The following table gives the calculated substitution energy and distance to the site's neighbours of 11 platinum-doped crystals. The calculations were carried out with PBEsol in VASP.

| crystal | crystal structure | defect | substitution energy (eV) | mean distance to neighbours (Å) |
|---|---|---|---|---|
| MgCr2O4 | I4_1/amd | Pt-doped, cell of 28 atoms | 5.319 | 2.1143 |
| Co3IrSi4 | R3 | Pt-doped, cell of 32 atoms | 0.445 | 2.6075 |
| AuPd | R-3m | Pt-doped, −0.5% biaxial strain in the (0001) plane, cell of 32 atoms | 0.377 | 2.7950 |
| Ir | fcc | Pt-doped, cell of 27 atoms | 0.281 | 2.7326 |
| NbCoSn | I-4m2 | Pt-doped, −1.5% biaxial strain in the (001) plane, cell of 24 atoms | 0.278 | 2.6389 |
| HfNi2Si2 | I4/mmm | Pt-doped, cell of 25 atoms | 0.032 | 2.3584 |
| TiFe | CsCl type | Pt-doped, cell of 32 atoms | −0.432 | 2.6113 |
| InAg3 | Cmmm | Pt-doped, +0.5% biaxial strain in the (110) plane, cell of 32 atoms | −0.464 | 2.9032 |
| Al4Ni3Cu | P4/mmm | Pt-doped, cell of 32 atoms | −0.631 | 2.5848 |
| In2Ni | I4/mcm | Pt-doped, cell of 24 atoms | −0.759 | 2.7700 |
| La2FeCoSi2 | P-4m2 | Pt-doped, cell of 24 atoms | −0.772 | 2.4289 |

The distance to the site's neighbours ranges from 2.1143 Å for Pt-doped MgCr2O4 to 2.9032 Å for Pt-doped InAg3. Within this set of crystals, the substitution energy shows no evident dependence on the distance to the site's neighbours.

The defects are neutral, and their energies refer to atoms exchanged with the pure elements.